## Crystals of four elements: calculated bulk modulus and mean nearest-neighbour distance

Calculated values of the bulk modulus and mean nearest-neighbour distance are presented for 9 crystals of four elements. The calculations were carried out with UPET at the PET-MAD-S 1.6+D3(BJ) level.

| crystal | bulk modulus (GPa) | mean nearest-neighbour distance (Å) |
|---|---|---|
| Si2Ge2SnC (P3m1) | 89.1 | 2.1783 |
| Ca2ZrHfS6 (R3) | 74.3 | 2.5854 |
| Al4In3As2P5 (Cm) | 71.6 | 2.4184 |
| In10SbAsP8 (Pm) | 63.0 | 2.5562 |
| BaCaNCl (R3m) | 51.6 | 2.6633 |
| Al2GaIn2Sb5 (Imm2) | 48.1 | 2.6784 |
| ZrSn3Se4S4 (P3m1) | 38.5 | 2.6289 |
| BiSb3Te2Se4 (Pm) | 34.4 | 2.8353 |
| Bi2Sb2Te3S3 (Cm) | 28.6 | 2.8057 |

Si2Ge2SnC shows the highest bulk modulus of the set (89.1 GPa). At the other end lies Bi2Sb2Te3S3, with 28.6 GPa. A higher bulk modulus is, for the most part, accompanied by a smaller mean nearest-neighbour distance. Comparing Ca2ZrHfS6 with Al4In3As2P5 illustrates a departure from the trend. With a bulk modulus of 74.3 GPa against 71.6 GPa, Ca2ZrHfS6 might be expected to follow the pattern, yet its mean nearest-neighbour distance of 2.5854 Å is larger than the 2.4184 Å found for Al4In3As2P5. Averaged over the 4 crystals that contain antimony, the bulk modulus is 43.5 GPa. For the other crystals the mean is 65.0 GPa.